# Table: gap between filled and empty levels and maximum atomic spin moment of point defects in crystals that contain silicon

The following 6 point defects in crystals that contain silicon were calculated with HSE06 in VASP 6.6.1. The table gives their gap between filled and empty levels and maximum atomic spin moment. Geometries come from a prior relaxation with PBE.

```
crystal,crystal structure,defect,gap between filled and empty levels (eV),max. spin moment of an atom (μB)
Si5SnC6,P3m1,5.56% P,0.000,0.03
Si3N4,I-43d,8.33% Sb,0.766,0.18
Si2Ge3SnN8,Pm,"Ga-doped, cell of 28 atoms",0.000,0.23
Si2GeN4,I-42d,"N vacancy, cell of 27 atoms",0.808,0.23
Si3GeO8,C2,"Li interstitial, cell of 25 atoms",1.517,0.29
Si3Ge3N8,C2,"Si vacancy (site 1 of 2), cell of 27 atoms",1.514,0.55
```

The gap between filled and empty levels mostly increases along with the maximum atomic spin moment, with some exceptions. Ga-doped Si2Ge3SnN8 is an exception to this: its maximum atomic spin moment is larger than that of Si3N4 with 8.33% Sb (0.23 μB against 0.18 μB), yet its gap between filled and empty levels is smaller (0.000 eV against 0.766 eV).